Calculated maximum atomic spin moment and Fermi velocity of crystals that contain cobalt

Here are the calculated maximum atomic spin moment and Fermi velocity of 13 crystals that contain cobalt. Method: PW91, run in FLEUR MaX-R8.1. Before the calculations, the structures were relaxed with PBE. Unlike the other columns, the mean atomic mass follows directly from the formula.

```
crystal,max. spin moment of an atom (μB),mean atomic mass (u),mean Fermi velocity (×10⁵ m/s)
CaCoO2 (P4/mmm),1.64,32.8,2.7
TiAl2Co (P3m1),0.52,40.2,1.7
Al2CoCu (P4/mmm),0.47,44.1,5.5
AlCoNi (half-Heusler),0.74,48.2,1.7
FeCo2Si (Heusler),2.76,50.4,2.7
AlCo2Cu (P3m1),1.75,52.1,2.7
TiCo (CsCl type),0.94,53.4,3.4
VCo2Ge (Heusler),1.07,60.4,1.8
CoCu (WC type),1.69,61.2,3.3
MnCo2Ge (Heusler),3.01,61.4,5.0
Co2CuAg (P3m1),1.75,72.3,4.6
CoPd (WC type),1.96,82.7,3.3
FeCoNiPt (Pmmm),2.93,92.1,3.4
```

A larger maximum atomic spin moment tends to go with a higher mean atomic mass. The trend fails for FeCo2Si and CoCu. FeCo2Si has the larger maximum atomic spin moment of the two, 2.76 μB against 1.69 μB. Still, its mean atomic mass is lower, at 50.4 u against 61.2 u. CaCoO2 and AlCoNi break the trend too. The maximum atomic spin moment is 1.64 μB for CaCoO2 and 0.74 μB for AlCoNi, so it is larger for CaCoO2. The mean atomic mass is 32.8 u for CaCoO2 and 48.2 u for AlCoNi, so CaCoO2's mean atomic mass is lower. The largest maximum atomic spin moment is found for MnCo2Ge (3.01 μB), the smallest maximum atomic spin moment for Al2CoCu (0.47 μB).